Listed below are 6 crystals of three elements with their band gap and net spin moment per atom, as obtained from PW91+U calculations in VASP. The calculations used structures previously relaxed with PBEsol. Mean atomic mass: obtained from the formula, not computed.

| crystal | structure | band gap (eV) | mean atomic mass (u) | net moment per atom (μB) |
|---|---|---|---|---|
| CdFeO2 | P4/mmm | 0.000 | 50.1 | 1.0 |
| CuRh2O4 | spinel | 0.000 | 47.6 | 0.1 |
| Ti3VO8 | C2/m | 1.185 | 26.9 | 0.1 |
| LaFeO3 | P3m1 | 1.446 | 48.6 | 1.0 |
| InFe3O6 | R3 | 2.393 | 37.8 | 0.5 |
| Ca3VO4 | Pm-3m | 3.144 | 29.4 | 0.0 |

A higher mean atomic mass mostly goes with a larger net spin moment per atom in this set. The tendency does not hold in every case. Compare CuRh2O4 and InFe3O6: the former has the higher mean atomic mass (47.6 u against 37.8 u), but its net spin moment per atom is smaller (0.1 μB against 0.5 μB). Mean net spin moment per atom: 0.8 μB for the 3 crystals that contain iron, 0.1 μB for the rest.